## Crystals of space group P4/mmm: volumes per atom

We report here the volumes per atom of 7 crystals of space group P4/mmm, as calculated at the PBE level in the unnamed code. Unlike the other columns, the mean atomic mass is obtained from the formula rather than from the calculations.

| crystal | volume per atom (Å³) | mean atomic mass (u) |
|---|---|---|
| BaBr3 | 31.66 | 94.3 |
| SiGe5 | 25.48 | 65.2 |
| CsNaP2 | 28.99 | 54.5 |
| CsVCoN3 | 19.00 | 47.5 |
| Si5Ge | 26.11 | 35.5 |
| Ti2NO | 9.68 | 31.4 |
| CaLi2Sc2 | 25.32 | 28.8 |

BaBr3 shows the largest volume per atom (31.66 Å³) and Ti2NO the smallest (9.68 Å³). Broadly speaking, the mean atomic mass follows the volume per atom: where one is larger, the other is usually higher. The comparison of CsNaP2 with SiGe5 runs counter to this trend. Although CsNaP2 has the larger volume per atom of the two (28.99 Å³ against 25.48 Å³), its mean atomic mass is lower (54.5 u against 65.2 u). SiGe5 and CaLi2Sc2 have almost the same volume per atom (25.48 Å³ and 25.32 Å³) but clearly different values of the mean atomic mass (65.2 u and 28.8 u).

The volumes obtained with PBE tend to be slightly larger than measured ones, so the densities are correspondingly slightly underestimated.